Work function and density of states near the Fermi level for a set of films that contain silicon

I calculated work function and density of states near the Fermi level for 6 films that contain silicon with PBEsol+SOC, using GPAW 26.7.0. The results are collected in the table below. Before these calculations, I had relaxed the crystal structures with PBE.

```
crystal            crystal structure                     film  work function (eV)  DOS within 0.2 eV of the Fermi level (states/eV per atom)
Zr3RuW2Si3(010)                    –  12 Å, Si at the surface                3.95                                                        0.8
LaIrSi3(100)                    I4mm                    4.3 Å                4.16                                                        0.7
Zr3PtRuW2Si2(010)                  –  12 Å, Pt at the surface                4.21                                                        0.7
MoSiGe(110)                     I4mm                    7.0 Å                4.33                                                        0.7
Mo3Si2Ge4(001)                     –  12 Å, Si at the surface                4.46                                                        0.5
Rh3SiGe2(001)                      –  10 Å, Si at the surface                4.67                                                        0.5
```

I find the largest work function for Rh3SiGe2(001) (4.67 eV) and the smallest for Zr3RuW2Si3(010) (3.95 eV). The work function and the density of states near the Fermi level tend to move in opposite directions: a larger work function usually comes with a lower density of states near the Fermi level. The mean work function is 4.49 eV for the 3 crystals that contain germanium and 4.11 eV for those that do not.